We have now calculated the densities of states near the Fermi level for 12 crystals of space group P6_3/mmc, using optB88-vdW in SIESTA 5.4.2, and the results are collected in the table. All geometries come from an earlier relaxation with PBEsol. The mean atomic mass is not a calculated result. It follows directly from the formula.

```
crystal,mean atomic mass (u),DOS within 0.2 eV of the Fermi level (states/eV per atom)
ScHfSi,83.84,0.97
CoIrGe,107.93,0.70
Ti2AlC,33.68,0.34
Au,196.97,0.28
CoSiGe,53.22,0.58
CoPtSi,94.03,0.57
BaVS3,56.89,0.71
Al,26.98,0.41
In,114.82,0.41
Ge,72.63,0.45
Pd,106.42,2.14
CoIrSi,93.08,0.66
```

The density of states near the Fermi level is highest for Pd and lowest for Au, with values of 2.14 states/eV per atom and 0.28 states/eV per atom. As far as this table goes, the density of states near the Fermi level and the mean atomic mass look unrelated.